Computed transverse speed of sound and minimum direct gap of crystals that contain sulfur

CP2K calculations with PBE+D4 give the transverse speed of sound and minimum direct gap of the 7 crystals that contain sulfur listed here.

<table>
<tr><th>crystal</th><th>structure</th><th>transverse speed of sound (km/s)</th><th>minimum direct gap (eV)</th></tr>
<tr><td>La2Se2S</td><td>P-6m2</td><td>1.48</td><td>1.424</td></tr>
<tr><td>CdS</td><td>zinc blende</td><td>1.85</td><td>1.101</td></tr>
<tr><td>ZnHgS2</td><td>P-4m2</td><td>1.86</td><td>0.516</td></tr>
<tr><td>Zn3HgSe2S2</td><td>P3m1</td><td>2.05</td><td>0.725</td></tr>
<tr><td>Zn2SeS</td><td>P-4m2</td><td>2.52</td><td>1.585</td></tr>
<tr><td>Li4SeS</td><td>R-3m</td><td>3.61</td><td>3.616</td></tr>
<tr><td>Li2S</td><td>antifluorite</td><td>4.55</td><td>4.399</td></tr>
</table>

Extremes of transverse speed of sound: Li2S at 4.55 km/s and La2Se2S at 1.48 km/s. Minimum direct gap and transverse speed of sound tend to increase together across the table. Counter to this, the transverse speed of sound of La2Se2S (1.48 km/s) is lower than that of ZnHgS2 (1.86 km/s), although La2Se2S has the larger minimum direct gap (1.424 eV against 0.516 eV).